Maximum shift of a host atom and defect formation energy of point defects in crystals that contain antimony

Each of the 18 point defects in crystals that contain antimony in the table was calculated with PET-OMat-S in UPET 0.3.1, and the table gives the resulting maximum shift of a host atom and defect formation energy.

| crystal | crystal structure | defect | max. shift of a host atom (Å) | defect formation energy (eV) |
|---|---|---|---|---|
| AlIn2Sb2P | P3m1 | In-on-Al antisite, cell of 24 atoms | 0.2 | -0.061 |
| GaIn2Sb2As | Pmn2_1 | Sb-on-As antisite, cell of 24 atoms | 0.2 | 0.309 |
| Bi2Sb2Te3Se3 | – | Te-on-Se antisite (next to 3 Bi and 3 Sb), sheet, cell of 20 atoms | 0.2 | 0.345 |
| Al2SbAs | P-4m2 | Sb-on-As antisite, cell of 32 atoms | 0.1 | 0.651 |
| AlGaIn2Sb4 | P-4m2 | Ga-on-Sb antisite (next to 2 Ga and 2 In), cell of 32 atoms | 0.2 | 0.993 |
| Al2Ga2Sb3As | Pm | Ga-on-Sb antisite (site 1 of 3), cell of 32 atoms | 0.2 | 1.491 |
| AlInSbP | Pmm2 | Sb-on-Al antisite, cell of 32 atoms | 0.4 | 1.568 |
| AlGaSbP | Pmm2 | Sb-on-Ga antisite, cell of 32 atoms | 0.4 | 1.569 |
| Bi3SbTe3Se3 | – | Te vacancy (next to 5 Bi and 1 Sb), sheet, cell of 19 atoms | 0.3 | 1.722 |
| In3SbP2 | P3m1 | P interstitial, +2% biaxial strain in the (0001) plane, cell of 25 atoms | 2.2 | 1.724 |
| AlGa2InSb4 | Pmm2 | Al interstitial, −2.25% biaxial strain in the (100) plane, cell of 33 atoms | 0.1 | 1.839 |
| Hf2GaSb3 | P-4m2 | Sb vacancy (8-fold site), cell of 23 atoms | 0.2 | 1.982 |
| SrHfNi2Sb2 | R3m | Sb-on-Hf antisite, cell of 24 atoms | 0.1 | 2.352 |
| BiSbO4 | C2/c | Bi-on-Sb antisite, cell of 36 atoms | 0.1 | 2.387 |
| Li3SbTe4 | P-43m | Li vacancy, cell of 31 atoms | 0.1 | 2.395 |
| RuSb2 | Pnnm | Sb-on-Ru antisite, +0.8% biaxial strain in the (001) plane, cell of 24 atoms | 0.3 | 2.845 |
| CaCuSb | P6_3/mmc | Ca vacancy, cell of 23 atoms | 0.2 | 2.846 |
| Al6Sb5As | Pm | Sb vacancy (site 2 of 5), cell of 23 atoms | 0.4 | 3.267 |

Within this set, there is no evident tendency linking maximum shift of a host atom with defect formation energy. Averaged over the 6 crystals that contain indium, the defect formation energy is 1.062 eV, while the remaining crystals average 1.988 eV. Of all the entries, the Sb vacancy in Al6Sb5As reaches the highest defect formation energy and the In-on-Al antisite in AlIn2Sb2P the lowest, with 3.267 eV and -0.061 eV respectively.